This table covers 12 films that contain aluminium. The minimum direct gap, electron affinity and ionisation energy shown for each were calculated with HSE06+D3(BJ), with VASP as the code. The geometries come from an earlier relaxation with PBEsol.

| crystal | crystal structure | film | minimum direct gap (eV) | electron affinity (eV) | ionisation energy (eV) |
|---|---|---|---|---|---|
| Al2Ga3Sb5(100) | Imm2 | 8.7 Å | 1.21 | 3.848 | 5.06 |
| Al4C3(11-20) | R-3m | 5.0 Å | 1.07 | 4.169 | 5.06 |
| Al4GaSb5(100) | Imm2 | 8.7 Å | 1.29 | 3.951 | 5.22 |
| AlTlAsP(11-20) | P3m1 | 10.3 Å | 1.33 | 4.109 | 5.26 |
| AlSb(110) | zinc blende | 8.7 Å | 1.87 | 3.977 | 5.30 |
| Al2PN(11-20) | R3m | 10.3 Å | 1.62 | 3.753 | 5.33 |
| AlGaSbP(11-20) | P3m1 | 8.2 Å | 1.93 | 3.594 | 5.44 |
| AlGa2InSb4(11-20) | P3m1 | 4.4 Å | 1.98 | 3.566 | 5.55 |
| Al2In3SbAs4(010) | Cm | 4.3 Å | 2.36 | 3.376 | 5.63 |
| AlGa3As2P2(11-20) | R3m | 9.8 Å | 1.98 | 4.187 | 5.66 |
| Ga3AlAs4(11-20) | P3m1 | 6.0 Å | 1.51 | 4.282 | 5.76 |
| Al5As4P(100) | Imm2 | 4.0 Å | 2.73 | 3.501 | 6.20 |

On the whole, the minimum direct gap goes up with the ionisation energy: where the ionisation energy is higher, the minimum direct gap is mostly larger too. One exception is Ga3AlAs4(11-20) compared with AlGaSbP(11-20): Ga3AlAs4(11-20) has the higher ionisation energy of the two (5.76 eV against 5.44 eV), yet its minimum direct gap is smaller (1.51 eV against 1.93 eV). For the minimum direct gap, the range runs from 1.07 eV for Al4C3(11-20) up to 2.73 eV for Al5As4P(100).